# Minimum direct gap, ionisation energy and electron affinity in a set of films with (010) faces that contain oxygen

All values in the table are calculated results: the minimum direct gap, ionisation energy and electron affinity of 11 films with (010) faces that contain oxygen, obtained with HSE06@PBE in GPAW. The geometries were relaxed first, using PBEsol, and then kept fixed for these calculations.

```
crystal       crystal structure                     film  minimum direct gap (eV)  ionisation energy (eV)  electron affinity (eV)
SiGeO4(010)              P2_1/c                    8.6 Å                      4.9                    9.84                     5.0
HfSiO4(010)                Cmmm                   16.3 Å                      3.3                    8.35                     5.0
TaAlO4(010)                C2/c                   15.0 Å                      5.1                    8.22                     3.2
SiO2(010)                    Cc                    8.7 Å                      3.7                    7.92                     4.3
TaNbO5(010)                  Cm                    9.6 Å                      4.2                    7.34                     3.3
GaAuO3(010)                  Cc                   18.8 Å                      2.7                    7.30                     4.6
AlAsN2O(010)                 Cc                   11.6 Å                      3.6                    7.30                     3.7
Cd2SnO4(010)                  –  10 Å, Cd at the surface                      2.0                    7.13                     5.1
Nb2O5(010)                 Pmmn                   12.9 Å                      4.2                    6.96                     3.9
SrSO3(010)               P2_1/m                   13.1 Å                      5.4                    6.83                     1.4
Ta2O5(010)                 Pmmn                    6.5 Å                      4.8                    6.82                     3.0
```

Crystals with a larger electron affinity mostly have a smaller minimum direct gap. SiGeO4(010) and AlAsN2O(010) depart from this pattern. The electron affinity is larger for SiGeO4(010) (5.0 eV) than for AlAsN2O(010) (3.7 eV), yet the minimum direct gap of SiGeO4(010), at 4.9 eV, is larger than the 3.6 eV found for AlAsN2O(010). Cd2SnO4(010) comes out with the largest electron affinity in the table, 5.1 eV, while SrSO3(010) has the smallest, 1.4 eV.